### Mean nearest-neighbour distance and formation energy of crystals that contain tantalum: Calculated Values

For 18 crystals that contain tantalum, the mean nearest-neighbour distance and formation energy were calculated with PW91 using SIESTA 5.4.2, and the table gives the results. The mean atomic mass comes from the chemical formula, not from the calculations.

| crystal | structure | mean atomic mass (u) | mean nearest-neighbour distance (Å) | formation energy (eV/atom) |
|---|---|---|---|---|
| Ba2ScTaO6 | Fm-3m | 60 | 2.2075 | -3.4665 |
| LuTaO4 | P2_1 | 70 | 2.0413 | -3.3652 |
| Sr2ScTaO6 | P4/mmm | 50 | 2.1487 | -3.3016 |
| NaLiTaNbO6 | R3 | 40 | 1.9903 | -2.7718 |
| Na2TaNbO6 | R3 | 42 | 2.0362 | -2.6980 |
| LiTaO3 | Cmcm | 47 | 1.9167 | -2.6652 |
| TaVO5 | Pm | 45 | 1.8256 | -2.5874 |
| TaNbP2 | Imm2 | 84 | 2.5417 | -0.9907 |
| TaInS2 | P-6m2 | 90 | 2.5915 | -0.9717 |
| ZrTaC2 | Imma | 74 | 2.2728 | -0.8861 |
| HfTaNb2MoC5 | Imm2 | 70 | 2.2291 | -0.6097 |
| ZrTaAlC3 | C2/c | 56 | 2.2140 | -0.4112 |
| ZrTaAlC3 | C2/m | 56 | 2.2203 | -0.4051 |
| Ta3Nb3AlPt | R3 | 130 | 2.6641 | -0.2925 |
| Ta2SiGe | Pmm2 | 116 | 2.6957 | -0.1638 |
| Cs4TaBiH12 | P-3m1 | 52 | 2.2506 | -0.0003 |
| TaNbSb2 | Imm2 | 129 | 2.8177 | 0.0241 |
| Ta3Si5Ge8 | Pmm2 | 79 | 2.4602 | 0.4687 |

- Crystals with a higher formation energy mostly have a larger mean nearest-neighbour distance as well.
- TaVO5 and Ba2ScTaO6 run against this tendency: TaVO5 has the higher formation energy (-2.5874 eV/atom against -3.4665 eV/atom), yet its mean nearest-neighbour distance is smaller, 1.8256 Å against 2.2075 Å.
- At 0.4687 eV/atom, the formation energy of Ta3Si5Ge8 is the highest in the set, and at -3.4665 eV/atom, that of Ba2ScTaO6 is the lowest.
- A mean formation energy of -2.9794 eV/atom holds for the 7 crystals that contain oxygen. The remaining ones average -0.3853 eV/atom.